### Density, formation energy, mean nearest-neighbour distance and density of states near the Fermi level across crystals that contain indium

For 7 crystals that contain indium we have calculated the density, formation energy, mean nearest-neighbour distance and density of states near the Fermi level with PBE, using Quantum ESPRESSO 7.5, and the results are collected in the following table.

| crystal | structure | density (g/cm³) | formation energy (eV/atom) | mean nearest-neighbour distance (Å) | DOS within 0.2 eV of the Fermi level (states/eV per atom) |
|---|---|---|---|---|---|
| La3ScIn2 | P-3m1 | 6.19 | -0.331 | 3.2973 | 1.5 |
| YIn3 | Cu3Au type | 7.16 | -0.433 | 3.2875 | 0.5 |
| InCd2Ag4Sn | R-3m | 8.92 | 0.017 | 2.9382 | 0.3 |
| KIn2AgSe2 | P-3m1 | 5.40 | -0.507 | 2.9252 | 0.2 |
| La3InC | Pm-3m | 6.25 | -0.346 | 2.8407 | 0.7 |
| Zr2InS3 | P-3m1 | 4.92 | -1.258 | 2.7280 | 0.5 |
| InSb2P3 | P-6m2 | 4.60 | 0.203 | 2.6874 | 0.4 |

We can see a general tendency here: where the density is higher, the mean nearest-neighbour distance is mostly larger as well. Looking closely, InCd2Ag4Sn and La3ScIn2 do not fit the pattern. The density is 8.92 g/cm³ for InCd2Ag4Sn and 6.19 g/cm³ for La3ScIn2, while the mean nearest-neighbour distance is 2.9382 Å for InCd2Ag4Sn and 3.2973 Å for La3ScIn2, so the mean nearest-neighbour distance of InCd2Ag4Sn is smaller. In the table, InCd2Ag4Sn has the highest density and InSb2P3 the lowest, with values of 8.92 g/cm³ and 4.60 g/cm³ respectively.